**Computed shear modulus, density and bulk modulus of crystals that contain chlorine**

The table below lists the shear modulus, density and bulk modulus of 20 crystals that contain chlorine, calculated with PET-MAD-S 1.6 in UPET 0.3.1.

```
crystal	shear modulus (GPa)	density (g/cm³)	bulk modulus (GPa)
Ag10P2S8ICl3 (Cm)	10	5.102	46.9
Cs2Pb2Br3Cl3 (Amm2)	9	4.512	21.1
Rb2CdI3Cl (Immm)	6	4.050	15.9
Rb2CdI2Cl2 (I4/mmm)	8	3.977	17.3
Rb12IBr10Cl (C2/m)	11	3.848	16.2
CsSnBrCl2 (P4/mmm)	10	3.693	23.6
Zn3Sb2S2Cl8 (C2/m)	14	3.596	24.9
Sc2PBr2Cl (Pmmm)	39	3.528	63.1
Li4AgBr2Cl3 (Immm)	14	3.430	33.8
Cs3BrCl2 (Immm)	6	3.406	13.2
BaSrCl4 (Pmmn)	13	3.311	35.1
NaScNCl (R3m)	48	3.059	68.2
LiScNCl (R3m)	45	2.993	74.7
SrCaPCl (P4/mmm)	33	2.963	43.7
Na3Li3Br2Cl4 (C2/m)	16	2.601	27.7
Na6ICl5 (Cmmm)	14	2.543	25.2
Na3ClF2 (C2/c)	14	2.519	23.6
Li4BrCl3 (Pm-3m)	21	2.509	33.8
K2MgCl2F2 (I4/mmm)	13	2.155	28.0
LiCl (rock salt)	23	2.098	35.2
```

As a tendency, a crystal with a higher shear modulus also has a higher bulk modulus. Na3Li3Br2Cl4 and Ag10P2S8ICl3 go against this tendency. The shear modulus is 16 GPa for Na3Li3Br2Cl4 and 10 GPa for Ag10P2S8ICl3, so it is higher for Na3Li3Br2Cl4, but the bulk modulus of Na3Li3Br2Cl4 is lower: 27.7 GPa compared with 46.9 GPa. If you split the table into the 3 crystals that contain scandium and the rest, the mean shear modulus is 44 GPa for the first group and 14 GPa for the second.